For 9 point defects in crystals that contain tellurium, we calculated the defect formation energy and outward shift of the neighbours using PET-OMat-S as implemented in UPET, and the results are collected here.

| crystal | crystal structure | defect | defect formation energy (eV) | mean outward shift of neighbours (Å) |
|---|---|---|---|---|
| Sc6GaTe2 | P-62m | Te vacancy, cell of 26 atoms | 3.9 | -0.007 |
| MgPbTeSe | R3m | Te-on-Mg antisite, cell of 28 atoms | 2.9 | 0.171 |
| Zn3Te2Se | P3m1 | Zn vacancy (site 4 of 6), cell of 35 atoms | 1.9 | -0.174 |
| BiSb3Te3Se3 | – | Se-on-Sb antisite (next to 1 Se and 5 Te), sheet, cell of 20 atoms | 1.2 | 0.132 |
| GaTe | – | Ga vacancy, sheet, cell of 35 atoms | 1.1 | -0.653 |
| GeBi2Te4 | – | Te-on-Bi antisite, sheet, cell of 28 atoms | 1.1 | -0.029 |
| PtSnTeSe2S | – | Sn-on-Te antisite, sheet, cell of 36 atoms | 0.8 | 0.087 |
| GeSn2Te4 | C2/m | Ge vacancy, cell of 34 atoms | 0.4 | 0.021 |
| Cd4Te2SeS | R3m | Te-on-S antisite, cell of 32 atoms | 0.2 | 0.186 |

The defect formation energy does not follow the outward shift of the neighbours in any obvious way here. All defects are treated as neutral, with energies given for exchange of atoms with the pure elements.